### Calculated distance to the site's neighbours and change in volume per atom of point defects in crystals that contain manganese

The table below lists the distance to the site's neighbours and change in volume per atom of 12 point defects in crystals that contain manganese, all calculated with CHGNet 0.3.0 in the chgnet package.

```
crystal     crystal structure                                          defect  mean distance to neighbours (Å)  change in volume (%)
Mn6Ga2CN               P4/mmm                                        8.33% Cu                           1.9551                 1.887
Sr2TiMnO6               Fm-3m                      Sb-doped, cell of 40 atoms                           1.9823                 2.844
ZrMnF6                  Fm-3m                      In-doped, cell of 32 atoms                           2.1037                -1.863
Mn2PtRuP2              Pmn2_1                                          25% Co                           2.1896                -0.972
MnP4                      P-1                                        16.7% Fe                           2.2402                -0.466
MnZn2NiTe4               Pmm2  12.5% P, +2% biaxial strain in the (001) plane                           2.3975                -4.751
MnFe3Ni12              P4/mmm                                        4.17% Co                           2.5012                -0.128
MnCo2Si               Heusler                      Pt-doped, cell of 32 atoms                           2.5512                 1.553
Mn2Ni5Pt               P4/mmm                                          20% Cu                           2.5535                 1.680
MnNi3              Cu3Au type                      Pt-doped, cell of 32 atoms                           2.5691                 1.665
Mn2P                    P-62m                      Te-doped, cell of 27 atoms                           2.6478                 3.960
MnCrSb2                 P-3m1                                           25% V                           2.7353                -0.286
```

The largest change in volume per atom in the table belongs to Te-doped Mn2P (3.960 %), the smallest to MnZn2NiTe4 with 12.5% P (-4.751 %). The distance to the site's neighbours does not follow the change in volume per atom in any recognisable way here.